## Calculated volume per atom and effective hole mass of crystals of space group R3m that contain phosphorus

This table holds calculated volume per atom and effective hole mass for 8 crystals of space group R3m that contain phosphorus, obtained with r2SCAN+D4 in the unnamed code.

```json
[
  {"crystal": "Al5As2P3", "volume per atom (Å³)": 21.3, "hole mass (mₑ)": 0.33},
  {"crystal": "Al4GaAsP4", "volume per atom (Å³)": 20.7, "hole mass (mₑ)": 0.35},
  {"crystal": "Al4SbAs2P", "volume per atom (Å³)": 23.6, "hole mass (mₑ)": 0.29},
  {"crystal": "Al2AsP", "volume per atom (Å³)": 21.5, "hole mass (mₑ)": 0.31},
  {"crystal": "Al2Ga3As4P", "volume per atom (Å³)": 22.1, "hole mass (mₑ)": 0.21},
  {"crystal": "In5As2P3", "volume per atom (Å³)": 26.6, "hole mass (mₑ)": 0.11},
  {"crystal": "Al3In2As3P2", "volume per atom (Å³)": 23.8, "hole mass (mₑ)": 0.28},
  {"crystal": "Ga2In5P7", "volume per atom (Å³)": 23.9, "hole mass (mₑ)": 0.21}
]
```

At the top of the range in effective hole mass stood Al4GaAsP4 with 0.35 mₑ, and at the bottom In5As2P3 with 0.11 mₑ. Where the volume per atom was larger, the effective hole mass was usually smaller. A counterexample was Al3In2As3P2 compared with Al2Ga3As4P. Its volume per atom of 23.8 Å³ exceeded the 22.1 Å³ of Al2Ga3As4P, but its effective hole mass of 0.28 mₑ was larger than the 0.21 mₑ of Al2Ga3As4P. For the crystals that contain indium, 3 in all, the mean effective hole mass came to 0.20 mₑ. The others averaged 0.30 mₑ.